### Computed bulk modulus, formation energy, maximum zone-centre phonon frequency without LO shift and Young's modulus of crystals of space group Cmm2

This table covers 15 crystals of space group Cmm2. The columns give bulk modulus, formation energy, maximum zone-centre phonon frequency without LO shift and Young's modulus, calculated with MACE-MPA-0 using MACE.

```
crystal      bulk modulus (GPa)  formation energy (eV/atom)  max. phonon at Γ, no LO shift (cm⁻¹)  Young's modulus (GPa)
NbW2MoC4                  403.9                     -0.1216                                   602                 451.44
Ta2NbMoC4                 334.6                     -0.2130                                   547                 287.44
TaW2Mo3                   323.6                     -0.0443                                   232                 318.36
Hf2NbMoC4                 275.7                     -0.1919                                   520                 157.97
Ta2NbW3                   265.5                     -0.0226                                   189                 231.62
TaNbMo2                   260.2                     -0.0661                                   230                 219.25
Zr2V3W4Mo                 246.4                      0.0610                                   245                 197.66
Ni3Pt5                    230.2                     -0.0487                                   212                 188.54
Hf2SiSnO8                 204.8                     -2.9057                                   791                 271.84
Al7CoCu4Ir4               180.2                     -0.5391                                   455                 183.46
MnFe4Co3                  172.4                      0.0170                                   269                 202.05
Mg2TaSb3O12               162.4                     -2.1978                                   793                 233.48
SiGePb2O8                 155.8                     -1.5286                                   697                 202.56
Hf2TiNbS8                  83.6                     -1.2208                                   373                  82.70
SrCaZn5Ni5                 80.2                     -0.2342                                   242                 103.54
```

Of all entries, Mg2TaSb3O12 has the highest maximum zone-centre phonon frequency without LO shift (793 cm⁻¹). Ta2NbW3 has the lowest (189 cm⁻¹). The maximum zone-centre phonon frequency without LO shift and the formation energy tend to move in opposite directions. One exception involves NbW2MoC4 and Hf2TiNbS8. Of the two, NbW2MoC4 has the higher maximum zone-centre phonon frequency without LO shift, 602 cm⁻¹ to 373 cm⁻¹. Its formation energy, at -0.1216 eV/atom, is higher than the -1.2208 eV/atom of Hf2TiNbS8. Averaged over the 3 crystals that contain oxygen, the maximum zone-centre phonon frequency without LO shift is 760 cm⁻¹. The remaining crystals give 343 cm⁻¹.